**Lattice parameter a, maximum zone-centre phonon frequency without LO shift and formation energy of crystals of space group P6_3/mmc that contain carbon**

Below you'll find lattice parameter a, maximum zone-centre phonon frequency without LO shift and formation energy of 10 crystals of space group P6_3/mmc that contain carbon, as calculated with r2SCAN in the unnamed code.

| crystal | a (Å) | max. phonon at Γ, no LO shift (cm⁻¹) | formation energy (eV/atom) |
|---|---|---|---|
| Ta4SiC3 | 3.1835 | 667.37 | -0.66 |
| Nb2SnC | 3.2663 | 621.97 | -0.52 |
| Ti2SnC | 3.1660 | 608.92 | -0.84 |
| Nb2SbC | 3.3847 | 585.96 | -0.51 |
| Zr2MoC | 3.2253 | 515.56 | -0.25 |
| Zr2HfC | 3.2848 | 534.16 | -0.53 |
| SiGe3C2 | 3.1573 | 401.16 | 1.00 |
| Nb2GaC | 3.1400 | 632.10 | -0.64 |
| Nb2InC | 3.1808 | 624.93 | -0.55 |
| Nb2GeC | 3.2624 | 600.30 | -0.63 |

Crystals with a higher maximum zone-centre phonon frequency without LO shift mostly have a lower formation energy, though not in every case. An exception shows up with Nb2SnC, whose maximum zone-centre phonon frequency without LO shift of 621.97 cm⁻¹ is higher than that of Nb2GeC (600.30 cm⁻¹). Its formation energy, -0.52 eV/atom, is nonetheless higher than the -0.63 eV/atom of Nb2GeC. SiGe3C2 has the highest formation energy here (1.00 eV/atom), and Ti2SnC the lowest (-0.84 eV/atom).